### A table of median optical transition energy, density and minimum direct gap for crystals that contain tin

Listed below are 20 crystals that contain tin with their median optical transition energy, density and minimum direct gap, each worked out in VASP 6.6.1 with r2SCAN.

```
crystal                    median optical transition energy (eV)  density (g/cm³)  minimum direct gap (eV)
SrSnO3 (I4/mcm)                                             9.52             6.34                     2.50
HfSnPb2O6 (P4/mmm)                                          6.70             9.73                     3.01
Mg2SiSnAs4 (I-4)                                            4.19             4.04                     1.55
GeSnO3 (cubic perovskite)                                   4.87             6.16                     2.74
Sr2ZrSnO6 (P4/mmm)                                          9.20             5.75                     3.75
GeSnO4 (I-4)                                                9.57             3.75                     3.64
Si5SnN8 (Pm)                                                9.91             3.90                     3.72
ZnSnP2 (I-42d)                                              4.32             4.53                     1.27
MgSn2SeS2 (I4/mmm)                                          3.18             4.69                     0.96
CdSnP2 (P-4m2)                                              3.92             4.78                     0.31
TiSnBr6 (Fm-3m)                                             2.86             3.35                     1.51
Ba2SnO4 (I4/mmm)                                            9.01             6.59                     3.76
ScTaSn2O6 (Fm-3m)                                           5.61             6.95                     2.22
TiSnCl6 (Fm-3m)                                             3.62             2.32                     1.73
Li8GeSnO8 (Amm2)                                           10.25             3.47                     3.94
Ba3SnO4 (Amm2)                                              7.11             6.11                     2.77
TiSnF6 (Fm-3m)                                              6.34             3.01                     2.73
Mg4ZnSnO6 (P-3m1)                                           2.32             5.06                     1.02
SrSnO3 (Imma)                                               9.49             6.33                     2.54
Si3Sn3N8 (Pm)                                               8.34             4.94                     1.96
```

Of all the crystals in the table, Li8GeSnO8 has the highest median optical transition energy at 10.25 eV, while Mg4ZnSnO6 has the lowest median optical transition energy at 2.32 eV. As a rule of thumb, the median optical transition energy tends to be higher where the minimum direct gap is larger. There are exceptions. HfSnPb2O6 goes against this: its minimum direct gap is larger than that of SrSnO3 (I4/mcm) (3.01 eV against 2.50 eV), yet its median optical transition energy is lower (6.70 eV against 9.52 eV).